### Table of crystals of space group P-31m with bulk modulus and formation energy

What follows is a table of 16 crystals of space group P-31m. The bulk modulus and formation energy in it were calculated at the PBEsol level with the unnamed code.

```
crystal     bulk modulus (GPa)  formation energy (eV/atom)
Li3AlGa2O6               131.3                       −2.22
SrBi2O6                   79.4                       −1.43
Ti2N                     215.1                       −1.41
CaCo2O6                  119.8                       −1.35
Ta2N                     304.2                       −1.05
Zr6C5N                   236.9                       −0.94
V6CN2                    281.2                       −0.94
MgZn5Te6                  60.4                       −0.24
MgNi5Te6                  98.8                       −0.22
Ag2Au7                   163.4                       −0.03
Ag2Pd7                   182.7                       −0.01
Ni2Cu7                   183.5                        0.00
Co7Ni2                   241.2                        0.01
FeCo8Ni3                 234.9                        0.01
Zn2Al7                    83.7                        0.01
Mn2FeP6C6                 98.7                        0.57
```

If you compare the formation energy column with the bulk modulus column, there is no clear pattern between them in this set. With a formation energy of −1.43 eV/atom for SrBi2O6 and −1.41 eV/atom for Ti2N, the two are close in that respect, yet the bulk modulus is quite different (79.4 GPa versus 215.1 GPa).